# Values of band gaps for a set of crystals that contain hafnium

The band gaps of the 13 crystals that contain hafnium in the following table are calculated values, obtained with PBEsol as implemented in GPAW. The crystal structures were relaxed beforehand, with r2SCAN. The mean atomic mass is not a calculated result. It follows directly from the formula.

```
crystal	band gap (eV)	mean atomic mass (u)
ZrHfO4 (P-4m2)	4.066	55.6
Hf5CN4 (I4/m)	0.000	96.0
Ba3HfTi2O9 (Amm2)	2.532	55.3
HfGeO4 (P4/nbm)	3.882	52.5
HfNb5N6 (Cmmm)	0.000	60.6
HfPtGe2 (Pmn2_1)	0.000	129.7
HfSiO4 (P-4m2)	2.254	45.1
CaHf2O5 (Cmcm)	4.721	59.6
BaSrHfSnO6 (P4_2/m)	4.047	61.8
HfWO5 (Pm)	0.347	63.2
HfWN2 (P-6)	0.000	97.6
HfNb3N4 (C2/c)	0.000	64.2
Hf2N2O (P2/c)	1.901	80.2
```

The mean atomic mass and the band gap tend to move in opposite directions in this table. A crystal with a higher mean atomic mass will most often have a smaller band gap. A few may break the pattern. Not every pair follows the trend. For CaHf2O5 the mean atomic mass is 59.6 u and the band gap is 4.721 eV. For HfSiO4 they are 45.1 u and 2.254 eV. So CaHf2O5 has the higher mean atomic mass, but its band gap is larger. Look at one pair: HfNb5N6 and CaHf2O5. The mean atomic mass hardly differs (60.6 u, 59.6 u). The band gap differs a good deal (0.000 eV, 4.721 eV). Now group the crystals. Take the 8 that contain oxygen. Their band gap averages 2.969 eV. For the rest, the average is 0.000 eV.